The table lists the formation energy, mean nearest-neighbour distance and maximum zone-centre phonon frequency without LO shift of 13 crystals of two elements, which we calculate with PET-OMAD-S in UPET.

```
crystal,formation energy (eV/atom),mean nearest-neighbour distance (Å),"max. phonon at Γ, no LO shift (cm⁻¹)"
ZrHf (Cmmm),0.09,3.0601,125.8
In4Se3 (R-3m),-0.38,2.8721,133.9
NaHg2 (cubic Laves),-0.21,3.1559,136.8
Hf2Au (I4/mmm),-0.45,2.9424,158.9
IrRu (P4/mmm),0.00,2.6836,166.7
HgPd5 (P3m1),0.00,2.7475,227.9
WMo (Cmmm),0.00,2.7147,238.6
NbMo (P2_1/m),-0.07,2.7395,240.4
NbMo (Imm2),-0.08,2.7295,255.3
Li2Cu (R3m),0.05,2.5949,354.6
VAl3 (I4/mmm),-0.27,2.6399,380.0
LiCu2 (CdI2 type),0.02,2.5382,402.1
Ge5C7 (P3m1),0.73,1.8075,1139.8
```

Of all entries, NaHg2 has the largest mean nearest-neighbour distance, at 3.1559 Å, and Ge5C7 has the smallest, at 1.8075 Å. Crystals with a larger mean nearest-neighbour distance mostly have a lower maximum zone-centre phonon frequency without LO shift. An exception is NbMo (P2_1/m), whose mean nearest-neighbour distance of 2.7395 Å is larger than that of IrRu (2.6836 Å), while its maximum zone-centre phonon frequency without LO shift, 240.4 cm⁻¹, is higher than that of IrRu, 166.7 cm⁻¹.